The table lists the formation energy, volume per atom and density of 18 crystals with the cubic perovskite structure, calculated with PET-OMAD-S in UPET. Only the mean atomic mass is not a calculated value. It is derived from the formula.

| crystal | mean atomic mass (u) | formation energy (eV/atom) | volume per atom (Å³) | density (g/cm³) |
|---|---|---|---|---|
| MgTlH3 | 46.34 | 0.0465 | 12.557 | 6.128 |
| KHgCl3 | 69.21 | −1.1512 | 28.431 | 4.042 |
| KPbCl3 | 70.53 | −1.4303 | 35.094 | 3.337 |
| CsSnCl3 | 71.59 | −1.4839 | 33.419 | 3.557 |
| YAlRh3 | 84.92 | −0.2923 | 17.649 | 7.990 |
| RbSnBr3 | 88.78 | −1.2751 | 37.878 | 3.892 |
| LaGaSe3 | 89.11 | −0.8143 | 24.401 | 6.064 |
| CsPbCl3 | 89.29 | −1.5399 | 35.443 | 4.183 |
| KHgBr3 | 95.88 | −1.0355 | 33.185 | 4.798 |
| CsCdBr3 | 97.01 | −1.3604 | 32.975 | 4.885 |
| RbHgBr3 | 105.15 | −1.0758 | 33.449 | 5.220 |
| RbGeI3 | 107.76 | −0.9214 | 39.236 | 4.561 |
| CsHgBr3 | 114.64 | −1.1321 | 33.856 | 5.623 |
| RbSnI3 | 116.98 | −1.0113 | 45.599 | 4.260 |
| TlHgBr3 | 128.94 | −0.6233 | 32.502 | 6.587 |
| TlPbBr3 | 130.26 | −0.8478 | 39.217 | 5.516 |
| RbPbI3 | 134.67 | −1.0561 | 48.486 | 4.612 |
| CsPbI3 | 144.16 | −1.1212 | 48.662 | 4.920 |

The largest volume per atom in the table belongs to CsPbI3 (48.662 Å³), the smallest to MgTlH3 (12.557 Å³). The mean atomic mass and the volume per atom tend to rise together: where the mean atomic mass is higher, the volume per atom is usually larger. Compare TlHgBr3 and RbSnBr3: the mean atomic mass of TlHgBr3 is higher (128.94 u against 88.78 u), while its volume per atom of 32.502 Å³ is smaller than the 37.878 Å³ of RbSnBr3. A further case is CsCdBr3 against KPbCl3: mean atomic mass of 97.01 u for CsCdBr3 and 70.53 u for KPbCl3, so CsCdBr3 has the higher mean atomic mass, whereas the volume per atom of CsCdBr3 is smaller (32.975 Å³ against 35.094 Å³). Among the 4 crystals that contain iodine, the volume per atom averages 45.496 Å³. The other crystals average 30.718 Å³.